The following 6 crystals that contain rhodium are shown with minimum optical phonon frequency, degree of spin polarisation near the Fermi level and maximum atomic spin moment. The calculations used PBE and were run in VASP.

| crystal | structure | min. optical phonon at Γ (cm⁻¹) | degree of spin polarisation (%) | max. spin moment of an atom (μB) |
|---|---|---|---|---|
| Co2RhW | P4/mmm | 104.04 | 17 | 0.416 |
| Zn2RhRu | Heusler | 134.65 | 47 | 0.611 |
| CuRh | Pmma | 101.27 | 14 | 0.647 |
| Ni2Rh | CdI2 type | 107.73 | 50 | 0.780 |
| Co2Rh | Immm | 157.51 | 49 | 1.807 |
| CrRh3 | Cu3Au type | 160.18 | 36 | 1.898 |

Crystals with a larger maximum atomic spin moment mostly have a higher minimum optical phonon frequency too. This does not hold for CuRh and Co2RhW. CuRh has the larger maximum atomic spin moment of the two, 0.647 μB against 0.416 μB. Its minimum optical phonon frequency of 101.27 cm⁻¹ is lower than the 104.04 cm⁻¹ of Co2RhW. CrRh3 has the highest minimum optical phonon frequency in the table, 160.18 cm⁻¹. CuRh has the lowest minimum optical phonon frequency, 101.27 cm⁻¹.